## Films that contain rhenium and their calculated mean nearest-neighbour distance and density of states near the Fermi level

The table lists the mean nearest-neighbour distance and density of states near the Fermi level of 17 films that contain rhenium, all calculated with PBEsol in the unnamed code.

```
crystal,crystal structure,film,mean nearest-neighbour distance (Å),DOS within 0.2 eV of the Fermi level (states/eV per atom)
Ti2ReWSi2(10-10),–,"8 Å, W at the surface",2.49,0.89
VReSi2Ge2(100),–,"8 Å, Ge at the surface",2.56,0.76
ZrReSi(10-10),P-62m,18.0 Å,2.57,0.45
MnGa2Ni4Re(100),–,"8 Å, Re at the surface",2.46,1.02
ThReB4(010),Cmmm,9.5 Å,2.01,0.45
Ti2ReMoSi2(10-10),–,"8 Å, Mo at the surface",2.48,0.91
HfRe2(10-10),P6_3/mmc,4.5 Å,2.63,1.51
TiReSi(10-10),P-62m,7.8 Å,2.48,0.77
Y2AlRe2Sb(010),Amm2,6.3 Å,2.66,0.73
AlGaNi4Re2(100),C2/m,10.6 Å,2.43,1.20
Ta5Re2W5Mo3(100),–,"8 Å, Re at the surface",2.60,1.00
Re3N(11-20),P-6m2,4.2 Å,2.13,1.09
VReSi4(100),–,"8 Å, Si at the surface",2.50,0.68
VReSi2Sn2(100),–,"8 Å, Sn at the surface",2.65,0.67
ReMoTe2S2(110),Imm2,15.1 Å,2.46,0.31
VGa2ReSi2(100),–,"8 Å, Ga at the surface",2.55,0.76
MnReGe2(001),P2_1,14.4 Å,2.39,0.67
```

Sorting by mean nearest-neighbour distance does not put the density of states near the Fermi level in any recognisable order.